**Computed density and volume per atom for crystals of space group P3m1**

The table lists the density and volume per atom of 12 crystals of space group P3m1, calculated with PBE in VASP. The mean atomic mass is not a calculated result but follows from the chemical formula.

```
crystal,mean atomic mass (u),density (g/cm³),volume per atom (Å³)
CdHg3S4,105.3,6.53,26.79
HfIn2Se5,100.4,5.51,30.25
Cd2S,85.6,5.38,26.42
HoMoN2,72.2,8.57,14.00
Cr3As2,61.2,7.09,14.33
Al3BAs4,48.9,3.83,21.20
ZnS,48.7,4.01,20.19
Zr2AlN3,41.9,5.02,13.87
Al4AsN3,28.1,3.58,13.05
Si2C,22.7,2.94,12.86
AlN,20.5,3.20,10.64
NaH2,8.3,1.11,12.45
```

Values of volume per atom range from 10.64 Å³ for AlN to 30.25 Å³ for HfIn2Se5. A higher mean atomic mass mostly goes with a larger volume per atom, though not in every case.

HoMoN2 runs against this trend: its mean atomic mass is higher than that of Al3BAs4 (72.2 u against 48.9 u), yet its volume per atom is smaller (14.00 Å³ against 21.20 Å³). Averaged over the 3 crystals that contain sulfur, the volume per atom is 24.47 Å³, against 15.85 Å³ for the rest.